## A table of band gaps for crystals of three elements

Using the unnamed code with RPBE, the band gaps of 9 crystals of three elements were calculated, and they are listed in the following table. The mean atomic mass was not calculated with the method above. It follows from the chemical formula. Compared with measurements, band gaps from RPBE are usually too small.

```
crystal          structure  mean atomic mass (u)  band gap (eV)
ScTl2Co3            P6/mmm                   105           0.00
KNi2S2              I4/mmm                    44           0.00
ZrReH               P4/nmm                    93           0.00
CsPbBr3   cubic perovskite                   116           2.09
BaZrO3    cubic perovskite                    55           3.29
MgO2H2               P-3m1                    12           3.42
LaAlO3    cubic perovskite                    43           3.56
MgAl2O4             spinel                    20           5.04
KMgF3     cubic perovskite                    24           7.62
```

As a tendency, the band gap decreases as the mean atomic mass increases, so crystals with a higher mean atomic mass mostly show a smaller band gap. An exception is CsPbBr3, whose mean atomic mass of 116 u is higher than that of KNi2S2 (44 u), while its band gap, 2.09 eV, is larger than that of KNi2S2, 0.00 eV. The 3 crystals that contain magnesium have a mean band gap of 5.36 eV, while the others have one of 1.49 eV.